The table lists the electron affinity, ionisation energy and band gap of 10 films that contain sulfur. All values were calculated with PBEsol in VASP 6.6.1. Each crystal structure was first relaxed with PBE. The present values were calculated afterwards.

```
crystal	crystal structure	film	electron affinity (eV)	ionisation energy (eV)	band gap (eV)
Li4SiGeS6(010)	Cm	5.9 Å	3.375	5.75	2.38
ZnBe3TeSe2S(010)	Cm	7.6 Å	4.194	6.07	1.88
ZnS(11-20)	R3m	7.7 Å	3.700	6.19	2.48
LiScS2(11-20)	R-3m	5.5 Å	3.907	4.91	1.00
BeCd2Se2S(010)	Imm2	18.4 Å	4.275	5.46	1.18
Pb3Te2S(10-10)	P-3m1	7.8 Å	4.143	4.69	0.54
ZnBe3Te2S2(11-20)	R3m	9.6 Å	3.701	5.41	1.71
KTiS2(11-20)	R-3m	3.7 Å	3.145	3.38	0.24
GaInS3(010)	Cm	5.7 Å	4.709	5.99	1.28
Sn4PbTe2S3(11-20)	R3m	8.6 Å	3.691	4.60	0.91
```

No crystal in the table exceeds the band gap of ZnS(11-20), which is 2.48 eV. None falls below that of KTiS2(11-20), which is 0.24 eV. The band gap and the ionisation energy tend to rise together. This holds for most, though not necessarily all, entries. Compare Li4SiGeS6(010) with ZnBe3TeSe2S(010). Li4SiGeS6(010) has the larger band gap of the two, 2.38 eV against 1.88 eV. Its ionisation energy is still lower, 5.75 eV against 6.07 eV. This pair is an exception.